The values below were calculated, not measured. They cover density and volume per atom for 8 elemental crystals and were obtained with SevenNet-0 in SevenNet 0.13.0.

```
crystal	density (g/cm³)	volume per atom (Å³)
Nb (fcc)	8.16	18.9
Zr (bcc)	6.57	23.1
Sn (fcc)	7.05	28.0
La (bcc)	6.25	36.9
Pd (P6_3/mmc)	11.42	15.5
Pd (Fd-3m)	11.18	15.8
Co (bcc)	8.96	10.9
La (fcc)	6.22	37.1
```

Where the volume per atom was larger, the density was mostly lower. The comparison of Sn with Zr ran the other way. With 28.0 Å³ against 23.1 Å³, Sn had the larger volume per atom, yet its density of 7.05 g/cm³ was higher than the 6.57 g/cm³ of Zr. Density is the mean atomic mass divided by the volume per atom. For Sn the mean atomic mass was 119 u, against 91 u for Zr, which made Sn denser despite its larger volume per atom. At the top of the range in volume per atom stood La (fcc) with 37.1 Å³, and at the bottom Co with 10.9 Å³.